**Crystals of three elements: minimum direct gaps**

The table below lists the minimum direct gaps of 9 crystals of three elements, calculated with WC in SIESTA. The geometries used here come from an earlier relaxation with PBEsol. Unlike the other columns, the mean atomic mass is simply worked out from the formula.

```
crystal	structure	mean atomic mass (u)	minimum direct gap (eV)
ScPdSb	half-Heusler	91.0	1.197
Al2CdSe4	spinel	68.9	1.593
Al2SbP	P3m1	51.7	0.277
TaAlO4	C2/c	45.3	3.257
ScInO3	R32	41.6	3.064
LiIO3	P6_3	36.4	3.079
Na5InS4	P2_1/m	35.8	2.037
ScNbO4	P-4m2	33.6	2.097
TiSiO4	C2	23.3	3.481
```

As a rule, the mean atomic mass tends to be lower where the minimum direct gap is larger. Against the tendency, the mean atomic mass of TaAlO4 is higher than that of Na5InS4 (45.3 u against 35.8 u), even though TaAlO4 has the larger minimum direct gap (3.257 eV against 2.037 eV).